Using VASP 6.6.1 with HSE06, we calculated the gap between filled and empty levels and maximum atomic spin moment of 8 point defects in crystals that contain chlorine, and the results are collected in the table. All crystal structures had been relaxed with PBE+D3(BJ) before these calculations.

| crystal | crystal structure | defect | gap between filled and empty levels (eV) | max. spin moment of an atom (μB) |
|---|---|---|---|---|
| ScCl3 | R-3 | Cl vacancy, +1.5% biaxial strain in the (0001) plane, cell of 31 atoms | 0.3 | 0.20 |
| NbS2Cl2 | C2/m | Nb vacancy, cell of 29 atoms | 0.1 | 0.20 |
| BiTeCl | P6_3mc | Bi interstitial, −1% biaxial strain in the (0001) plane, cell of 25 atoms | 0.4 | 0.39 |
| Ca2H2BrCl | P4mm | Se-doped, cell of 24 atoms | 1.0 | 0.46 |
| Al2Se2BrCl | Pmm2 | Te-doped, −1.2% biaxial strain in the (001) plane, cell of 24 atoms | 0.0 | 0.48 |
| Ti2BrN2Cl | R3m | Ti vacancy (site 2 of 2), cell of 23 atoms | 0.3 | 0.54 |
| Hf2BrN2Cl | R3m | Hf vacancy (site 2 of 2), cell of 23 atoms | 1.0 | 0.55 |
| NiCl2 | R-3m | 12.5% Se, −4.5% biaxial strain in the (0001) plane | 0.0 | 1.61 |

- No clear relation between maximum atomic spin moment and gap between filled and empty levels appears in this table.
- The Ti vacancy in Ti2BrN2Cl and the Hf vacancy in Hf2BrN2Cl have nearly the same maximum atomic spin moment (0.54 μB and 0.55 μB) but clearly different gap between filled and empty levels: 0.3 eV against 1.0 eV.
- The 4 crystals that contain bromine have a mean gap between filled and empty levels of 0.6 eV, the others one of 0.2 eV.